### Calculated Young's modulus and formation energy for crystals that contain yttrium

Logged here are 11 crystals that contain yttrium with their Young's modulus and formation energy, computed at the PET-OMat-S level using UPET.

| crystal | structure | Young's modulus (GPa) | formation energy (eV/atom) |
|---|---|---|---|
| YPdC2 | Amm2 | 153 | -0.23 |
| Y2MgNiCu | Cmmm | 68 | -0.34 |
| LaYRu6Si4 | Pmmm | 186 | -0.64 |
| YSc2In3N6 | C2 | 238 | -0.79 |
| Y2Ni2SiTe | R3m | 119 | -0.80 |
| Li4YNbN4 | P2/m | 228 | -0.97 |
| YSb | rock salt | 80 | -1.16 |
| YSc2InN4 | P1 | 272 | -1.32 |
| Y2Sc2InN5 | C2/m | 262 | -1.41 |
| Y3Sc2InN6 | Cm | 265 | -1.47 |
| Y3Sc4GaN8 | Pmmm | 282 | -1.57 |

Of the crystals listed, YPdC2 has the highest formation energy, at -0.23 eV/atom, whilst Y3Sc4GaN8 has the lowest, at -1.57 eV/atom. By and large, the formation energy falls as the Young's modulus rises. Crystals whose Young's modulus is higher tend to have a formation energy that is lower. LaYRu6Si4 goes against this: its Young's modulus is higher than that of YSb (186 GPa against 80 GPa), yet its formation energy is higher (-0.64 eV/atom against -1.16 eV/atom). Taking only the 5 crystals that contain scandium gives a mean formation energy of -1.31 eV/atom. The rest of the table gives -0.69 eV/atom.